Static permittivity, mean nearest-neighbour distance and maximum zone-centre phonon frequency without LO shift of crystals that contain phosphorus

The values in the following table, the static permittivity, mean nearest-neighbour distance and maximum zone-centre phonon frequency without LO shift of 14 crystals that contain phosphorus, were obtained from r2SCAN+D3(BJ) calculations in the unnamed plane-wave code.

```
crystal      structure  static relative permittivity  mean nearest-neighbour distance (Å)  max. phonon at Γ, no LO shift (cm⁻¹)
GaP        zinc blende                         11.24                                 2.35                                 365.5
Ga2InP3          I-4m2                         11.82                                 2.39                                 369.8
Ga3AsP2           P3m1                         11.81                                 2.36                                 380.4
MgGeP2           I-42d                         10.52                                 2.37                                 396.9
AlP           wurtzite                          9.52                                 2.36                                 445.1
AlGa4InP6           R3                         11.04                                 2.37                                 448.8
Al3AsP2           P3m1                          9.65                                 2.37                                 449.7
GaAlP2             R3m                         11.40                                 2.29                                 470.0
CdP2            Pna2_1                         10.47                                 2.29                                 470.7
Al4GaP5            R3m                          9.78                                 2.36                                 487.7
AlPSe2S2            C2                          7.69                                 2.14                                 536.5
BP            wurtzite                          8.78                                 1.95                                 825.1
CuPN2            I-42d                         10.16                                 1.75                                1027.5
PH13C16O2          P-1                          4.20                                 1.19                                3236.2
```

The static permittivity and the maximum zone-centre phonon frequency without LO shift largely run against each other: a higher static permittivity usually comes with a lower maximum zone-centre phonon frequency without LO shift. Not every pair fits, however. Compared with AlP, CdP2 has the higher static permittivity, 10.47 against 9.52, and still its maximum zone-centre phonon frequency without LO shift of 470.7 cm⁻¹ is higher than the 445.1 cm⁻¹ of AlP. Averaged over the 6 crystals that contain gallium, the static permittivity comes to 11.18. For the remaining crystals the mean is 8.87.

These results say nothing about whether every crystal listed can be synthesised, and some are known only as computed structures.